# Ionisation energy, electron affinity and band gap across a set of films with (100) faces

Using GPAW 26.7.0 with LDA, the ionisation energy, electron affinity and band gap were calculated for 8 films with (100) faces, and the results are gathered in the table. The structures used here come from a prior relaxation with PBEsol.

\begin{tabular}{lrrrrr}
\hline
crystal & crystal structure & film & ionisation energy (eV) & electron affinity (eV) & band gap (eV) \\
\hline
In3SbP2(100) & I-4m2 & 8.6 Å & 4.90 & 4.30 & 0.60 \\
Al2BSbAs2(100) & Imm2 & 7.8 Å & 5.31 & 4.58 & 0.74 \\
Al2InAs2P(100) & I-4m2 & 4.1 Å & 5.47 & 3.97 & 1.50 \\
Zr2Hf3O10(100) & – & 9 Å, Zr at the surface & 5.48 & 2.61 & 2.87 \\
Bi2Se3(100) & Pnma & 11.7 Å & 5.48 & 4.61 & 0.88 \\
Zr3Hf2O10(100) & – & 9 Å, Hf at the surface & 5.57 & 2.38 & 3.18 \\
HfO2(100) & – & 9 Å, Hf at the surface & 5.57 & 2.38 & 3.20 \\
Zn3Se2S(100) & Cmc2\_1 & 17.6 Å & 5.99 & 4.22 & 1.77 \\
\hline
\end{tabular}

Of all entries, HfO2(100) shows the largest band gap, 3.20 eV, and In3SbP2(100) the smallest, 0.60 eV. In this set the band gap and the electron affinity pull in opposite directions: where the band gap is larger, the electron affinity is mostly smaller. Bi2Se3(100) does not fit this tendency: its band gap is larger than that of In3SbP2(100) (0.88 eV against 0.60 eV), yet its electron affinity is larger (4.61 eV against 4.30 eV).